For 20 crystals that contain germanium, the density and mean nearest-neighbour distance were calculated with SCAN using VASP and are given below. Unlike the other columns, the mean atomic mass is derived directly from the formula rather than calculated.

```
crystal        structure  mean atomic mass (u)  density (g/cm³)  mean nearest-neighbour distance (Å)
NiPdGe            P4/nmm                  79.2             9.87                                 2.38
GeSn2Pb3            P3m1                 155.3             7.19                                 2.80
NiPtGe2           P2_1/m                  99.8            11.40                                 2.38
SiGeO4              Cmmm                  27.5             5.34                                 1.80
Si7Ge              P-4m2                  33.7             2.76                                 2.36
MgGeN2               R3m                  31.2             4.33                                 1.88
SiGe2Sn            I-42d                  73.0             4.92                                 2.47
GeSn                P3m1                  95.7             5.50                                 2.61
GeSn            wurtzite                  95.7             5.52                                 2.65
ZrHfSiGeO8         I-4m2                  41.5             6.14                                 1.76
Si2Ge3Sn3             Cm                  78.8             4.95                                 2.51
Si9Ge                 Cm                  32.5             2.67                                 2.35
Ge2Sn5C3            P3m1                  77.5             6.11                                 2.35
SiGeO4           P-42_1m                  27.5             5.32                                 1.79
ZnGeP2             I-42d                  50.0             4.18                                 2.34
TaNiGe2           I4/mmm                  96.2            11.02                                 2.65
Co2NiPtSi2Ge2       Pmm2                  71.6             9.46                                 2.36
Co2Ge           P6_3/mmc                  63.5             9.58                                 2.34
GeSnO4              Pmmm                  42.6             6.55                                 1.95
ZrCo6SiGe5          P6mm                  64.3             8.48                                 2.41
```

Among the crystals listed, GeSn2Pb3 has the largest mean nearest-neighbour distance, at 2.80 Å, and ZrHfSiGeO8 the smallest, at 1.76 Å. A larger mean nearest-neighbour distance is in general accompanied by a higher mean atomic mass. One departure is seen for Si7Ge, whose mean nearest-neighbour distance of 2.36 Å is larger than the 2.34 Å of Co2Ge, while its mean atomic mass of 33.7 u is lower than the 63.5 u of Co2Ge. A similar exception is presented by Si2Ge3Sn3 in comparison with NiPtGe2. Although a larger mean nearest-neighbour distance is computed for Si2Ge3Sn3 (2.51 Å, against 2.38 Å for NiPtGe2), a mean atomic mass of 78.8 u is obtained, which is lower than the value of 99.8 u for NiPtGe2.